Calculated Poisson's ratio, estimated Vickers hardness and density of crystals that contain arsenic

Here the calculated Poisson's ratio, estimated Vickers hardness and density are shown for 11 crystals that contain arsenic. The values come from GFN1-xTB calculations carried out in tblite 0.8.0.

| crystal | structure | Poisson's ratio | estimated Vickers hardness (GPa) | density (g/cm³) |
|---|---|---|---|---|
| In4As3P | Cmm2 | 0.3743 | 2.32 | 5.364 |
| Al4As3P | Pm | 0.3047 | 4.61 | 3.507 |
| Al5InAs2P4 | Cm | 0.3027 | 4.49 | 3.259 |
| AlGa2In2AsP4 | Cm | 0.3007 | 4.79 | 4.210 |
| Ga7SbAs5P | R3m | 0.2998 | 4.03 | 4.915 |
| GaAlAs2 | P-4m2 | 0.2962 | 4.45 | 4.488 |
| GaAlAs2 | I-42d | 0.2958 | 4.39 | 4.486 |
| Ga4SbAs3 | P6_3mc | 0.2929 | 4.11 | 5.139 |
| Al3AsP2 | Imm2 | 0.2823 | 5.34 | 2.814 |
| Ga3As2P | I-4m2 | 0.2757 | 4.81 | 4.598 |
| B5As2P3 | R3m | 0.1740 | 20.13 | 3.974 |

Looking at the density column, In4As3P comes out on top with 5.364 g/cm³ and Al3AsP2 at the bottom with 2.814 g/cm³. The estimated Vickers hardness mostly runs against the density, so that a higher density tends to come with a lower estimated Vickers hardness. One exception is Ga3As2P compared with Al5InAs2P4: its density is higher, 4.598 g/cm³ against 3.259 g/cm³, but its estimated Vickers hardness of 4.81 GPa is higher than the 4.49 GPa of Al5InAs2P4.